The minimum direct gaps in the following table were computed in VASP with G0W0@r2SCAN, for 12 crystals of two elements. The crystal structures were relaxed beforehand with a different method, HSE06+D3. I added the mean atomic mass for comparison. It comes from the formula, not from the calculations.

\begin{tabular}{lrrr}
\hline
crystal & structure & mean atomic mass (u) & minimum direct gap (eV) \\
\hline
Bi2Te3 & R3m & 160.15 & 0.71 \\
SnI3 & R-3 & 124.85 & 3.72 \\
GeI3 & R-3 & 113.33 & 4.07 \\
HgF & I4/mmm & 109.79 & 4.27 \\
GeBr3 & R-3 & 78.09 & 5.49 \\
AuCl3 & P2\_1/c & 75.83 & 3.72 \\
SnS2 & P6\_3mc & 60.94 & 2.78 \\
GeCl3 & R-3 & 44.75 & 6.78 \\
RuO4 & C2/c & 33.01 & 5.65 \\
MgCl2 & R-3m & 31.74 & 8.55 \\
CS2 & rutile & 25.38 & 6.10 \\
CF4 & C2/c & 17.60 & 14.68 \\
\hline
\end{tabular}

Looking down the columns, the crystals with the larger minimum direct gap usually have the lower mean atomic mass. This does not hold for GeI3 and SnS2. Although GeI3 has a larger minimum direct gap, 4.07 eV against 2.78 eV, its mean atomic mass of 113.33 u is higher than the 60.94 u of SnS2. The same happens with HgF and AuCl3. Although HgF has a larger minimum direct gap than AuCl3 (4.27 eV versus 3.72 eV), it has a mean atomic mass of 109.79 u, which is higher than the 75.83 u found for AuCl3.